### Data for crystals that contain sulfur: effective electron mass and effective hole mass

Listed here are the effective electron mass and effective hole mass of 8 crystals that contain sulfur, each value calculated with LDA in PySCF. I had relaxed the crystal structures with PBEsol before these calculations.

```
crystal  structure  electron mass (mₑ)  hole mass (mₑ)
Ca4SO3       Pm-3m                0.45           0.658
CaS      rock salt                0.38           0.450
Ca4Te3S      Pm-3m                0.31           0.309
Ca2TeS      P4/mmm                0.29           0.321
CdS       wurtzite                0.10           0.278
Cs2S3       Cmc2_1                0.63           2.857
Ca4S3O       Pm-3m                0.39           0.627
ZnS       wurtzite                0.16           0.409
```

The effective electron mass tends to grow with the effective hole mass, with some exceptions. The tendency does not hold for ZnS and Ca4Te3S. The effective hole mass of ZnS is larger (0.409 mₑ against 0.309 mₑ), but its effective electron mass (0.16 mₑ) is smaller than that of Ca4Te3S (0.31 mₑ). No crystal here has an effective hole mass above that of Cs2S3 (2.857 mₑ) or below that of CdS (0.278 mₑ).